Crystals that contain phosphorus and their calculated estimated Vickers hardness, transverse speed of sound, volume per atom and longitudinal speed of sound

We calculate the estimated Vickers hardness, transverse speed of sound, volume per atom and longitudinal speed of sound of 17 crystals that contain phosphorus with PET-MAD-S 1.6+D3(BJ), using UPET, and collect the values in the table below.

| crystal | structure | estimated Vickers hardness (GPa) | transverse speed of sound (km/s) | volume per atom (Å³) | longitudinal speed of sound (km/s) |
|---|---|---|---|---|---|
| GaBPN | P3m1 | 17.09 | 5.03 | 11.643 | 8.4 |
| Al3GaPN3 | P6_3mc | 13.49 | 4.92 | 12.587 | 8.8 |
| Al2BP2N | P3m1 | 11.12 | 5.12 | 13.890 | 8.8 |
| Al2PN | Pmc2_1 | 11.07 | 5.11 | 14.629 | 9.1 |
| Al2PN | R3m | 10.25 | 4.93 | 14.712 | 8.8 |
| Al2B3As3P2 | Cm | 11.45 | 4.39 | 15.765 | 7.2 |
| Al2BAsP2 | P3m1 | 8.70 | 4.32 | 18.116 | 7.4 |
| Al4AsP3 | Pm | 7.00 | 4.11 | 20.847 | 7.2 |
| GaInP2 | P-4m2 | 5.99 | 2.95 | 22.542 | 5.3 |
| AlGaIn2P4 | Pmm2 | 5.77 | 3.04 | 22.591 | 5.5 |
| Al2InAsP2 | P3m1 | 5.76 | 3.20 | 22.669 | 5.7 |
| Al3In3As2P4 | Cm | 5.40 | 2.95 | 23.468 | 5.3 |
| Al3InSbAsP2 | Pmm2 | 5.25 | 2.98 | 24.113 | 5.4 |
| Al3Ga3Sb3AsP2 | P31m | 5.34 | 2.82 | 24.556 | 5.0 |
| In4AsP3 | Pm | 4.32 | 2.39 | 25.994 | 4.5 |
| Ga3In3Sb2As2P2 | Pmm2 | 4.59 | 2.39 | 26.187 | 4.3 |
| AlIn3Sb2P2 | C2 | 3.89 | 2.27 | 28.196 | 4.3 |

- AlIn3Sb2P2 has the largest volume per atom in the table, 28.196 Å³, and GaBPN has the smallest, 11.643 Å³.
- Crystals with a higher estimated Vickers hardness tend to have a smaller volume per atom, though the relation is not strict.
- The tendency does not hold for Al2B3As3P2 and Al2PN (Pmc2_1). With 11.45 GPa against 11.07 GPa, Al2B3As3P2 has the higher estimated Vickers hardness, yet its volume per atom is larger: 15.765 Å³ against 14.629 Å³.
- The 5 crystals that contain nitrogen have a mean volume per atom of 13.492 Å³, the others a mean of 22.920 Å³.